### Calculated defect formation energy and gap between filled and empty levels for selenium interstitials in crystals that contain selenium

For this part of the report, 9 selenium interstitials in crystals that contain selenium were calculated with PBE+D3(BJ) in VASP 6.6.1, and their defect formation energy and gap between filled and empty levels are given in the table.

```
crystal,crystal structure,defect,defect formation energy (eV),gap between filled and empty levels (eV)
Sb4Te5Se,Cm,"Se interstitial, cell of 31 atoms",1.408,0.1
BiSb3Te3Se3,R3m,"Se interstitial, cell of 31 atoms",1.446,0.1
W3MoSeS7,P3m1,"Se interstitial, cell of 49 atoms",2.788,0.2
HfSn2Se6,C2/m,"Se interstitial, cell of 28 atoms",0.895,0.2
Mo2SeS3,Pmm2,"Se interstitial, cell of 25 atoms",3.070,0.2
WSeS,C2/m,"Se interstitial, cell of 25 atoms",3.001,0.6
GaSe,P6_3/mmc,"Se interstitial, cell of 33 atoms",1.984,0.7
InSe,P6_3/mmc,"Se interstitial, −4.5% biaxial strain in the (0001) plane, cell of 33 atoms",1.193,1.0
SiSe2,Ibam,"Se interstitial, cell of 49 atoms",1.410,1.5
```

Across the table, the gap between filled and empty levels did not follow the defect formation energy in any clear way. The Se interstitial in Sb4Te5Se (1.408 eV) and the Se interstitial in SiSe2 (1.410 eV) were nearly matched in defect formation energy, but not in gap between filled and empty levels, where the Se interstitial in Sb4Te5Se had 0.1 eV and the Se interstitial in SiSe2 had 1.5 eV.

Only neutral defects were considered, with energies given relative to exchanging atoms with the pure elements.